### Table of crystals that contain copper with their density, formation energy and volume per atom

Calculations with PBEsol, run in VASP, provide the density, formation energy and volume per atom of the 6 crystals that contain copper in the table below.

```
crystal              density (g/cm³)  formation energy (eV/atom)  volume per atom (Å³)
Ta2CoCu (P4/mmm)              14.325                        0.01                 14.04
NiCu7 (Fm-3m)                  9.338                        0.00                 11.19
Ti2TaNbCu4 (P4/mmm)            9.043                        0.08                 14.32
AlNi2Cu2 (R-3m)                7.860                       -0.13                 11.47
In3Cu5O4 (Pm)                  6.596                       -0.45                 15.24
Al8Cu3Ir (C2)                  5.608                       -0.31                 14.77
```

Of all entries, In3Cu5O4 has the largest volume per atom, at 15.24 Å³, and NiCu7 the smallest volume per atom, at 11.19 Å³. As a rule, the volume per atom is smaller where the density is higher. The tendency does not hold for Ta2CoCu and NiCu7. Although Ta2CoCu has a higher density (14.325 g/cm³ against 9.338 g/cm³), its volume per atom is larger than that of NiCu7 (14.04 Å³ against 11.19 Å³). Although Ta2CoCu has the larger volume per atom, it is the denser of the two, because its atoms are heavier on average: 121.1 u against 62.9 u for NiCu7.